**Computed densities of states near the Fermi level of crystals that contain lead**

Calculations with PBEsol in Elk supplied the densities of states near the Fermi level shown here for 13 crystals that contain lead. Geometries come from an earlier relaxation with r2SCAN. The mean atomic mass needs no calculation beyond the formula itself.

\begin{tabular}{lrrr}
\hline
crystal & structure & DOS within 0.2 eV of the Fermi level (states/eV per atom) & mean atomic mass (u) \\
\hline
Ge5SnPb4 & I-4 & 0.134 & 131.1 \\
HfGe5Pb4 & I-4 & 0.155 & 137.0 \\
GePb & zinc blende & 0.173 & 139.9 \\
SiPb3 & P-4m2 & 0.280 & 162.4 \\
Mg2Pb & CdI2 type & 0.352 & 85.3 \\
NbPbO3 & cubic perovskite & 0.402 & 69.6 \\
Ga2Pb & CdI2 type & 0.426 & 115.5 \\
Y3PbC & Pm-3m & 0.465 & 97.2 \\
Al2Pb & CdI2 type & 0.480 & 87.1 \\
SiPb & I-4m2 & 0.484 & 117.6 \\
IrPb & NiAs type & 0.498 & 199.7 \\
PtPb & NiAs type & 0.501 & 201.1 \\
PdPb & NiAs type & 0.537 & 156.8 \\
\hline
\end{tabular}

In this set, knowing the density of states near the Fermi level of a crystal says little about its mean atomic mass. Of the entries, 3 contain germanium. Their mean density of states near the Fermi level is 0.154 states/eV per atom, against 0.443 states/eV per atom for the remainder. Values of density of states near the Fermi level range from 0.134 states/eV per atom for Ge5SnPb4 up to 0.537 states/eV per atom for PdPb.